# Calculated substitution energy and change in volume per atom of lutetium-doped crystals that contain oxygen

This table contains substitution energy and change in volume per atom of 11 lutetium-doped crystals that contain oxygen, computed at the PBEsol level with the unnamed code.

| crystal | crystal structure | defect | substitution energy (eV) | change in volume (%) |
|---|---|---|---|---|
| PbTiO3 | P4mm | Lu-doped, cell of 40 atoms | 1.5 | 4.2 |
| Sr3V2O8 | R-3m | Lu-doped, cell of 26 atoms | 1.1 | −2.6 |
| ZrSO | P4/nmm | Lu-doped, cell of 24 atoms | 0.6 | 1.2 |
| Ce2YO3 | P-3m1 | Lu-doped, cell of 24 atoms | 0.2 | −0.6 |
| SrSc2O4 | Cmcm | Lu-doped, cell of 42 atoms | 0.2 | 1.0 |
| BaTiO3 | R3m | Lu-doped, cell of 45 atoms | 0.2 | −1.2 |
| Y2O3 | C2/m | Lu-doped, cell of 30 atoms | 0.2 | −0.5 |
| ScSbO4 | I-4 | Lu-doped, cell of 48 atoms | 0.1 | 1.3 |
| La2O3 | Ia-3 | Lu-doped, cell of 40 atoms | 0.0 | −1.6 |
| VO2 | P4_2/mnm | Lu-doped, cell of 24 atoms | −1.8 | 4.6 |
| Ba3MoO6 | C2/m | Lu-doped, cell of 40 atoms | −2.2 | −2.9 |

Across the table, the substitution energy shows no clear dependence on the change in volume per atom. At the top of the range in substitution energy stands Lu-doped PbTiO3 with 1.5 eV. At the bottom stands Lu-doped Ba3MoO6 with −2.2 eV.